The table lists lattice parameter a and shear modulus for 10 crystals of space group F-43m. All values were calculated at the AM05 level with SIESTA.

<table>
<tr><th>crystal</th><th>a (Å)</th><th>shear modulus (GPa)</th></tr>
<tr><td>SiCO4</td><td>6.887</td><td>60.44</td></tr>
<tr><td>MgZnIn4O8</td><td>9.011</td><td>56.82</td></tr>
<tr><td>ReTeS</td><td>10.067</td><td>45.38</td></tr>
<tr><td>LiAl5S8</td><td>10.029</td><td>39.31</td></tr>
<tr><td>SiGeO4</td><td>7.746</td><td>36.90</td></tr>
<tr><td>Al5AuS8</td><td>10.117</td><td>35.54</td></tr>
<tr><td>TiSiO4</td><td>7.921</td><td>25.61</td></tr>
<tr><td>CsLiWO4</td><td>8.445</td><td>9.02</td></tr>
<tr><td>CsLiCrO4</td><td>8.131</td><td>7.43</td></tr>
<tr><td>RbIO4</td><td>8.468</td><td>3.10</td></tr>
</table>

Sorting by shear modulus does not bring any clear order into the lattice parameter a. Of all entries, SiCO4 has the highest shear modulus, 60.44 GPa. RbIO4 has the lowest one, 3.10 GPa. 3 crystals in the table contain lithium. Their mean shear modulus is 18.59 GPa, compared with 37.68 GPa for the remaining ones.